# Computed electron affinity, band gap, surface energy and ionisation energy for films that contain bromine

For each of 10 films that contain bromine, the table gives the electron affinity, band gap, surface energy and ionisation energy, computed with PBE using the VASP code.

\begin{tabular}{lrrrrrr}
\hline
crystal & crystal structure & film & electron affinity (eV) & band gap (eV) & surface energy (J/m²) & ionisation energy (eV) \\
\hline
CdBiS2Br(110) & C2/m & 7.8 Å & 4.19 & 2.00 & 0.219 & 6.189 \\
CsLiBr2(100) & P4/nmm & 10.5 Å & 1.76 & 4.24 & 0.141 & 5.999 \\
LiAg3Br4(010) & C2/m & 4.1 Å & 3.62 & 2.67 & 0.096 & 6.295 \\
CsPbBr3(010) & Pnma & 4.7 Å & 2.60 & 3.75 & 0.090 & 6.343 \\
RbKIBr(110) & P4/mmm & 10.6 Å & 1.74 & 4.00 & 0.087 & 5.737 \\
Mg4PBr5(10-10) & P-62m & 6.8 Å & 3.30 & 2.47 & 0.087 & 5.775 \\
ZnHgBiBr(11-20) & P3m1 & 7.0 Å & 4.06 & 0.66 & 0.066 & 4.718 \\
Cu3I2Br(100) & Imm2 & 8.5 Å & 3.27 & 1.50 & 0.059 & 4.770 \\
Rb2SnBr6(111) & Fm-3m & 19.1 Å & 4.93 & 1.45 & 0.046 & 6.374 \\
Na2BrF(110) & P4/mmm & 14.0 Å & 2.07 & 4.36 & -0.070 & 6.432 \\
\hline
\end{tabular}

Na2BrF(110) has the largest band gap in the table, 4.36 eV, and ZnHgBiBr(11-20) the smallest band gap, 0.66 eV. Where the electron affinity is larger, the band gap is usually smaller. The trend is not without exceptions. The electron affinity of LiAg3Br4(010) is larger than that of Cu3I2Br(100), 3.62 eV compared with 3.27 eV, but the band gap of LiAg3Br4(010) is larger: 2.67 eV against 1.50 eV. A further exception comes from Na2BrF(110) and RbKIBr(110). The electron affinity of Na2BrF(110) is larger, 2.07 eV compared with 1.74 eV, but its band gap of 4.36 eV is larger than the 4.00 eV found for RbKIBr(110).